Listed below are the density of states near the Fermi level, mean nearest-neighbour distance and density of 11 crystals that contain zirconium, as calculated with PBEsol in Quantum ESPRESSO 7.5. The column with the mean atomic mass needs no calculation, since the formula alone determines it.

| crystal | mean atomic mass (u) | DOS within 0.2 eV of the Fermi level (states/eV per atom) | mean nearest-neighbour distance (Å) | density (g/cm³) |
|---|---|---|---|---|
| ZrHf2WN4 (P3m1) | 86.0 | 0.408 | 2.1949 | 12.90 |
| ZrHfW2Mo2 (Imm2) | 138.2 | 0.477 | 2.8098 | 12.88 |
| ZrHfWC (P-6m2) | 116.4 | 0.885 | 2.3945 | 12.07 |
| ZrTa2C3 (P-3m1) | 81.5 | 0.285 | 2.2384 | 11.81 |
| Zr2Ir (I4/mcm) | 124.9 | 1.191 | 2.7851 | 10.56 |
| ZrRu3N4 (Cmmm) | 56.3 | 0.912 | 2.1155 | 9.35 |
| Zr2PbO3 (P-6m2) | 72.9 | 0.552 | 2.3272 | 8.44 |
| ZrTi2N3 (P-3m1) | 38.2 | 0.357 | 2.1448 | 6.26 |
| Zr4Al2SbP (Pm) | 71.4 | 0.337 | 2.6644 | 6.22 |
| ZrTiSe4 (P-4m2) | 75.8 | 0.131 | 2.6128 | 5.74 |
| ZrTi5C2N2 (C2) | 38.3 | 0.757 | 2.0945 | 5.36 |

The largest mean nearest-neighbour distance in the table belongs to ZrHfW2Mo2, with 2.8098 Å, and the smallest to ZrTi5C2N2, with 2.0945 Å. Crystals with a higher mean atomic mass mostly have a larger mean nearest-neighbour distance as well. ZrHf2WN4 and Zr4Al2SbP go against this tendency. With a mean atomic mass of 86.0 u, ZrHf2WN4 is above Zr4Al2SbP (71.4 u), while the mean nearest-neighbour distance of ZrHf2WN4, 2.1949 Å, is smaller than that of Zr4Al2SbP, 2.6644 Å.